Computed density of states at the Fermi level, formation energy and volume per atom for crystals of space group P-62m

For 6 crystals of space group P-62m, the density of states at the Fermi level, formation energy and volume per atom were calculated with PBE, using VASP 6.6.1, and are collected in the table.

```
crystal      DOS at the Fermi level (states/eV per atom)  formation energy (eV/atom)  volume per atom (Å³)
VN                                                 0.312                       −1.03                  9.35
Ni6Sn2C                                            0.336                        0.04                 12.56
Ni6Sn2B                                            0.507                       −0.17                 12.70
Ni6Pb2B                                            0.539                        0.05                 13.68
Ti3Ni3SiGe2                                        0.650                       −0.71                 13.74
RuWSi                                              1.135                       −0.23                 14.20
```

When sorted by density of states at the Fermi level, the crystals stand in exactly the same order as when sorted by volume per atom, without exception. The volume per atom is largest for RuWSi and smallest for VN, with values of 14.20 Å³ and 9.35 Å³ respectively.